Mean nearest-neighbour distance, density of states near the Fermi level and band gap for sheets that contain selenium

We calculated the mean nearest-neighbour distance, density of states near the Fermi level and band gap of 13 sheets that contain selenium with LDA, using VASP 6.6.1. The values are collected below.

\begin{tabular}{lrrrr}
\hline
crystal & form & mean nearest-neighbour distance (Å) & DOS within 0.2 eV of the Fermi level (states/eV per atom) & band gap (eV) \\
\hline
TiSnSe2S2 & 2 layers & 2.483 & 0.230 & 0.000 \\
TiTaSnSe6 & single layer & 2.515 & 0.210 & 0.000 \\
HfSnSe10 & single layer & 2.520 & 0.174 & 0.000 \\
TaSe2 & 5 layers & 2.573 & 0.806 & 0.000 \\
NbSe2 & turned 180°, Se over Se & 2.580 & 0.878 & 0.000 \\
TaSnSe4 & single layer & 2.593 & 0.417 & 0.000 \\
ZrMoTe2Se2 & single layer & 2.626 & 0.623 & 0.000 \\
NbTeSe & single layer & 2.636 & 1.032 & 0.000 \\
Hf3TiTe4Se4 & single layer & 2.646 & 0.281 & 0.000 \\
HfSnSe4 & single layer & 2.654 & 0.195 & 0.000 \\
ZrSnSe4 & single layer & 2.670 & 0.201 & 0.000 \\
ZrTeSe & 2 layers & 2.723 & 0.272 & 0.000 \\
CdSiTe2Se & 2 layers & 2.731 & 0.360 & 0.000 \\
\hline
\end{tabular}

The largest mean nearest-neighbour distance in the table belongs to CdSiTe2Se (2.731 Å), the smallest to TiSnSe2S2 (2.483 Å). In this set, the density of states near the Fermi level does not follow the mean nearest-neighbour distance in any clear way.